### Change in volume per atom, density of states near the Fermi level and distance to the site's neighbours of point defects in crystals that contain germanium

The table below lists the change in volume per atom, density of states near the Fermi level and distance to the site's neighbours of 11 point defects in crystals that contain germanium, calculated with PBEsol in the unnamed code.

| crystal | crystal structure | defect | change in volume (%) | DOS within 0.4 eV of the Fermi level (states/eV per atom) | mean distance to neighbours (Å) |
|---|---|---|---|---|---|
| Si2GeSn | P3m1 | Bi-doped, cell of 36 atoms | 1.8 | 0.197 | 2.7715 |
| Ni4Pt4Si5Ge3 | Pm | 12.5% Ga | 0.9 | 0.327 | 2.7101 |
| Ni7PdSi4Ge4 | Pm | 25% Pb | 4.9 | 0.332 | 2.6737 |
| Si3Ge2C | Cm | 25% As | 0.5 | 0.194 | 2.4007 |
| W3Si5Ge | Fmm2 | Ga-doped, cell of 27 atoms | 0.6 | 0.182 | 2.6541 |
| Si3Ge3Sn2C2 | R3m | Al-doped, cell of 30 atoms | -2.4 | 0.179 | 1.9587 |
| Ti3WSi2Ge2 | Pm | As-doped, cell of 32 atoms | 0.6 | 0.605 | 2.8151 |
| Si5Ge5Pb2 | P3m1 | Ga-doped, cell of 36 atoms | -2.1 | 0.102 | 2.3457 |
| TaGe2 | P6_222 | Si-doped, cell of 27 atoms | -0.5 | 0.322 | 2.7457 |
| V3Ge | Pm-3n | Mn-doped, cell of 32 atoms | -0.9 | 1.202 | 2.7095 |
| Si7Ge2SnC6 | Pm | Sb-doped, cell of 32 atoms | 2.1 | 0.154 | 2.2288 |

The largest distance to the site's neighbours in the table belonged to As-doped Ti3WSi2Ge2, at 2.8151 Å, and the smallest to Al-doped Si3Ge3Sn2C2, at 1.9587 Å. A higher density of states near the Fermi level mostly went together with a larger distance to the site's neighbours.

Ni7PdSi4Ge4 with 25% Pb and Bi-doped Si2GeSn went against this trend. Ni7PdSi4Ge4 with 25% Pb had the higher density of states near the Fermi level of the two (0.332 states/eV per atom against 0.197 states/eV per atom), yet its distance to the site's neighbours was smaller: 2.6737 Å against 2.7715 Å. The tendency likewise did not hold for Al-doped Si3Ge3Sn2C2 and Ga-doped Si5Ge5Pb2. The density of states near the Fermi level of Al-doped Si3Ge3Sn2C2 was higher at 0.179 states/eV per atom, compared with 0.102 states/eV per atom for Ga-doped Si5Ge5Pb2, while its distance to the site's neighbours was smaller, at 1.9587 Å compared with 2.3457 Å. A pair with almost equal density of states near the Fermi level but distinct distance to the site's neighbours was Ga-doped W3Si5Ge and Al-doped Si3Ge3Sn2C2: 0.182 states/eV per atom and 0.179 states/eV per atom, against 2.6541 Å and 1.9587 Å.